The table below lists the band gap and mean nearest-neighbour distance of 11 single layers, calculated with PBEsol in GPAW 26.7.0.

| crystal | band gap (eV) | mean nearest-neighbour distance (Å) |
|---|---|---|
| Mo3Te5Se | 1.270 | 2.6208 |
| Hf3TeSeS4 | 0.613 | 2.5790 |
| FeBr2 | 0.000 | 2.5779 |
| CaGeBr5Cl | 1.800 | 2.4804 |
| W3TeSe3S2 | 1.665 | 2.4701 |
| Al3Ga5Te4Se2S2 | 1.671 | 2.4591 |
| W3TeSeS4 | 1.756 | 2.4427 |
| ZrMo2S6 | 0.000 | 2.4295 |
| As3PTe2C4 | 0.000 | 2.0139 |
| Cu3SnO4 | 0.000 | 1.9707 |
| BiAsN2F2 | 2.400 | 1.8210 |

No clear relation between mean nearest-neighbour distance and band gap can be seen in this table. The crystals W3TeSeS4 and ZrMo2S6 have nearly the same mean nearest-neighbour distance (2.4427 Å and 2.4295 Å) but clearly different values of band gap (1.756 eV and 0.000 eV).